Computed effective electron mass, Debye temperature and longitudinal speed of sound across crystals that contain cadmium

For this exercise we computed the effective electron mass, Debye temperature and longitudinal speed of sound of 8 crystals that contain cadmium with PBEsol, using VASP 6.6.1, and collected the results in the following table. Only the mean atomic mass stands apart here, as it is obtained from the formula and not from the calculations.

<table>
<tr><th>crystal</th><th>structure</th><th>electron mass (mₑ)</th><th>elastic Debye temperature (K)</th><th>longitudinal speed of sound (km/s)</th><th>mean atomic mass (u)</th></tr>
<tr><td>Ga2CdSiAs4</td><td>I-42m</td><td>0.030</td><td>313</td><td>4.8</td><td>72.45</td></tr>
<tr><td>Cd2Si2SbAs3</td><td>C2</td><td>0.039</td><td>271</td><td>4.4</td><td>78.44</td></tr>
<tr><td>ZnCd3Te2S2</td><td>Cmm2</td><td>0.075</td><td>200</td><td>3.8</td><td>90.24</td></tr>
<tr><td>MgCd3Te4</td><td>P-43m</td><td>0.089</td><td>163</td><td>3.3</td><td>108.99</td></tr>
<tr><td>MgZnCd2Se4</td><td>Pm</td><td>0.099</td><td>208</td><td>3.9</td><td>78.80</td></tr>
<tr><td>MgZnCd2S4</td><td>R3m</td><td>0.163</td><td>263</td><td>4.7</td><td>55.34</td></tr>
<tr><td>Zn2CdBr4F2</td><td>I4/mmm</td><td>0.249</td><td>211</td><td>3.6</td><td>66.75</td></tr>
<tr><td>Cs2CdPbF6</td><td>Fm-3m</td><td>0.657</td><td>231</td><td>3.7</td><td>69.94</td></tr>
</table>

The Debye temperature ranges from 163 K for MgCd3Te4 up to 313 K for Ga2CdSiAs4. On the whole, the Debye temperature rises along with the longitudinal speed of sound: where the longitudinal speed of sound is higher, the Debye temperature is usually higher too. Not every pair follows the trend. Compare ZnCd3Te2S2 and Zn2CdBr4F2: the longitudinal speed of sound is 3.8 km/s for ZnCd3Te2S2 and 3.6 km/s for Zn2CdBr4F2, while the Debye temperature is 200 K and 211 K, so here the Debye temperature is lower for the crystal whose longitudinal speed of sound is higher. Another counterexample is found in MgZnCd2Se4 and Cs2CdPbF6, since MgZnCd2Se4 has the higher longitudinal speed of sound of the two (3.9 km/s, compared with 3.7 km/s for Cs2CdPbF6) and yet its Debye temperature, 208 K, is lower than the 231 K of Cs2CdPbF6.